A table of defect formation energy and maximum shift of a host atom for fluorine interstitials

The table lists the defect formation energy and maximum shift of a host atom of 13 fluorine interstitials, calculated with PET-MAD-S 1.6 in UPET 0.3.1.

| crystal | crystal structure | defect | defect formation energy (eV) | max. shift of a host atom (Å) |
|---|---|---|---|---|
| MgHgTeSe | R3m | F interstitial, cell of 29 atoms | −3.921 | 0.5 |
| BaCaGa4P4 | P-3m1 | F interstitial, cell of 31 atoms | −3.753 | 0.2 |
| AlIn2Sb3 | P3m1 | F interstitial, cell of 25 atoms | −3.289 | 0.6 |
| Ge | P4_32_12 | F interstitial, cell of 25 atoms | −2.297 | 0.7 |
| Ge5Sn3 | R3m | F interstitial, cell of 33 atoms | −2.194 | 0.1 |
| ThAgPO | P4/nmm | F interstitial, cell of 33 atoms | −2.104 | 0.2 |
| Si2GeC | P-4m2 | F interstitial, cell of 33 atoms | −1.750 | 0.1 |
| Si5Ge | P3m1 | F interstitial, cell of 25 atoms | −1.674 | 0.0 |
| YSc2N3 | P2/m | F interstitial, cell of 25 atoms | −1.393 | 1.7 |
| AlAgSb4O12 | P2/m | F interstitial, cell of 37 atoms | −0.229 | 0.7 |
| GaN | wurtzite | F interstitial, +1% biaxial strain in the (0001) plane, cell of 37 atoms | 0.297 | 0.1 |
| SiC | P6_3mc | F interstitial, cell of 33 atoms | 1.203 | 0.1 |
| MoB4 | Immm | F interstitial, cell of 26 atoms | 1.931 | 0.8 |

No clear connection between the maximum shift of a host atom and the defect formation energy can be seen in this table. The maximum shift of a host atom ranges from 0.0 Å for the F interstitial in Si5Ge to 1.7 Å for the F interstitial in YSc2N3. Taking the 3 crystals that contain silicon separately, their mean maximum shift of a host atom is 0.1 Å, compared with 0.6 Å for the remaining crystals.

The defects are neutral, and their energies are given for atoms exchanged with the pure elements.